# Minimum optical phonon frequency, longitudinal speed of sound and maximum zone-centre phonon frequency without LO shift of crystals that contain indium

The table covers 13 crystals that contain indium. Each row gives the minimum optical phonon frequency, longitudinal speed of sound and maximum zone-centre phonon frequency without LO shift as calculated with PBEsol in SIESTA 5.4.2.

```
crystal       structure  min. optical phonon at Γ (cm⁻¹)  longitudinal speed of sound (km/s)  max. phonon at Γ, no LO shift (cm⁻¹)
ScInN2           P4/mmm                           148.85                               7.359                                   515
GaInO3         P6_3/mmc                            83.62                               6.528                                   661
ZnIn4CdO8         F-43m                            74.78                               5.534                                   620
In3AsP2           I-4m2                            53.57                               4.523                                   317
InNiSn     half-Heusler                           147.93                               4.336                                   188
InCuSeS            Pmm2                            48.58                               4.333                                   290
In2Pd      antifluorite                           133.98                               3.857                                   156
In4Sb3P           P-43m                            40.67                               3.760                                   278
InPS4               I-4                            85.04                               3.742                                   544
La3In        Cu3Au type                            45.47                               3.249                                   114
InAuSn     half-Heusler                           118.78                               3.217                                   126
LiIn3        Cu3Au type                            69.73                               2.972                                   258
In2AuSn2           I4mm                            23.58                               2.715                                   123
```

There is a tendency for the longitudinal speed of sound to be higher where the maximum zone-centre phonon frequency without LO shift is higher. InPS4 has a higher maximum zone-centre phonon frequency without LO shift than InNiSn (544 cm⁻¹ vs. 188 cm⁻¹), yet the longitudinal speed of sound of InPS4 is lower: 3.742 km/s vs. 4.336 km/s. The longitudinal speed of sound ranges from 2.715 km/s for In2AuSn2 up to 7.359 km/s for ScInN2.